The table lists the band gap and effective hole mass of 8 crystals of space group Imm2, calculated with revPBE in SIESTA 5.4.2. The structures used here are those relaxed with PBE. The mean atomic mass is not a calculated result. It follows from the formula.

```
crystal     band gap (eV)  mean atomic mass (u)  hole mass (mₑ)
Si4SnC5             0.908                  29.1             0.6
YSc4AlInN7          0.695                  36.3             0.4
HfAl2PbO6           3.082                  53.6             1.3
Al4GaAs2P3          1.529                  42.0             0.3
BaHfAl2O6           3.933                  46.6             1.2
CaHfAl2O6           4.221                  36.9             1.2
Ga3In2AsP4          0.886                  63.8             0.2
Sc4AlIn2N7          1.065                  38.2             0.4
```

In most cases, a crystal whose band gap is larger also has a larger effective hole mass. An exception: Al4GaAs2P3, with a larger band gap than Si4SnC5 (1.529 eV against 0.908 eV), has an effective hole mass of 0.3 mₑ, which is smaller than the 0.6 mₑ of Si4SnC5. The band gap ranges from 0.695 eV for YSc4AlInN7 to 4.221 eV for CaHfAl2O6.

The band gaps obtained with revPBE usually fall short of measured band gaps.